**Bismuth-doped crystals that contain arsenic, calculated distance to the site's neighbours, gap between filled and empty levels and change in volume per atom**

The table below gives the distance to the site's neighbours, gap between filled and empty levels and change in volume per atom of 6 bismuth-doped crystals that contain arsenic, which I calculated with PBE in GPAW.

```json
[
  {"crystal": "KAs4ClO6", "crystal structure": "P6/mmm", "defect": "Bi-doped, cell of 36 atoms", "mean distance to neighbours (Å)": 2.1761, "gap between filled and empty levels (eV)": 2.9, "change in volume (%)": 4.513},
  {"crystal": "Al2Ga3As5", "crystal structure": "R3m", "defect": "Bi-doped, cell of 30 atoms", "mean distance to neighbours (Å)": 2.6876, "gap between filled and empty levels (eV)": 0.3, "change in volume (%)": 2.224},
  {"crystal": "Ga3AlAs4", "crystal structure": "Amm2", "defect": "Bi-doped, cell of 32 atoms", "mean distance to neighbours (Å)": 2.6797, "gap between filled and empty levels (eV)": 0.2, "change in volume (%)": 2.072},
  {"crystal": "AlGa2As3", "crystal structure": "P3m1", "defect": "Bi-doped, cell of 24 atoms", "mean distance to neighbours (Å)": 2.6667, "gap between filled and empty levels (eV)": 0.1, "change in volume (%)": 2.812},
  {"crystal": "InAs", "crystal structure": "Imm2", "defect": "Bi-doped, +3% biaxial strain in the (110) plane, cell of 32 atoms", "mean distance to neighbours (Å)": 2.9039, "gap between filled and empty levels (eV)": 0.0, "change in volume (%)": 0.975},
  {"crystal": "GaAs", "crystal structure": "zinc blende", "defect": "Bi-doped, cell of 32 atoms", "mean distance to neighbours (Å)": 2.6914, "gap between filled and empty levels (eV)": 0.0, "change in volume (%)": 2.322}
]
```

I see a general tendency for the distance to the site's neighbours to decrease as the gap between filled and empty levels increases. Bi-doped Al2Ga3As5 goes against this. Its gap between filled and empty levels is larger than that of Bi-doped AlGa2As3 (0.3 eV against 0.1 eV), yet its distance to the site's neighbours is larger (2.6876 Å against 2.6667 Å).